### Calculated maximum gap near the Fermi level and substitution energy of point defects in crystals that contain tellurium

The table below gives the maximum gap near the Fermi level and substitution energy for 7 point defects in crystals that contain tellurium, all of them calculated with r2SCAN in VASP 6.6.1.

```
crystal,crystal structure,defect,max. gap near the Fermi level (eV),substitution energy (eV)
HgTe,P3_221,"I-doped, cell of 24 atoms",0.561,0.158
Ge3SnTe3Se,Pm,"Cu-doped, cell of 32 atoms",0.486,0.537
MgHgTe2,I-42d,"As-doped, cell of 40 atoms",1.206,1.560
SiTe2,–,"Al-doped, sheet, cell of 24 atoms",1.579,-0.445
Ga2Te3,I4_1md,"Si-doped, cell of 30 atoms",0.772,1.772
CdCu2SnTe4,I-42m,"Mg-doped, cell of 32 atoms",0.547,-1.049
Ge2SnTe3,Cm,"Sb-doped, cell of 24 atoms",0.380,1.076
```

At 1.579 eV, the maximum gap near the Fermi level of Al-doped SiTe2 is the largest in the table. The smallest maximum gap near the Fermi level, 0.380 eV, belongs to Sb-doped Ge2SnTe3. Across this set, the maximum gap near the Fermi level does not follow the substitution energy in any clear way. The 3 crystals that contain tin have a mean maximum gap near the Fermi level of 0.471 eV, compared with 1.030 eV for the remaining ones.